Formation energies of crystals that contain carbon

The values in this table are formation energies for 19 crystals that contain carbon, calculated in VASP at the PBEsol level. The average atomic mass is just a consequence of the composition, so it is not an output of the calculations.

| crystal | mean atomic mass (u) | formation energy (eV/atom) |
|---|---|---|
| ScTaInC (P6_3mc) | 88.18 | -0.62 |
| La3Sc3In2C2 (P-4m2) | 80.53 | -0.41 |
| HfMoCN (I-4m2) | 75.11 | -0.84 |
| Ge9Sn4C3 (P3m1) | 72.78 | 0.49 |
| Ta4Al3C6 (P6_3/mmc) | 67.45 | -0.39 |
| ErHfC4 (Pmmm) | 65.63 | 0.14 |
| Si6GeSn4C (Pm) | 60.67 | 0.25 |
| Hf2TaSi3C6 (P3m1) | 57.85 | -0.08 |
| NbMo3C2N2 (Pmm2) | 54.10 | -0.63 |
| HfV2C3 (P-3m1) | 52.73 | -0.62 |
| Y2CO (R-3m) | 51.46 | -1.83 |
| ZnSe2C2 (Pc) | 49.47 | 0.82 |
| Ga3RuC4 (Immm) | 44.79 | 0.76 |
| ZrHfAl3C4 (P-6m2) | 44.30 | -0.54 |
| Si5Ge3C2 (Cm) | 38.23 | 0.21 |
| Sc3RuC4 (Immm) | 35.50 | -0.55 |
| TiV3Al2C2 (P3m1) | 34.83 | -0.62 |
| Si4GeC3 (P-43m) | 27.63 | 0.19 |
| GaB12C2 (R-3m) | 14.90 | 0.01 |

For these crystals, knowing the formation energy does not help much in guessing the mean atomic mass. The 4 crystals that contain germanium have a mean formation energy of 0.28 eV/atom, while the rest average -0.36 eV/atom.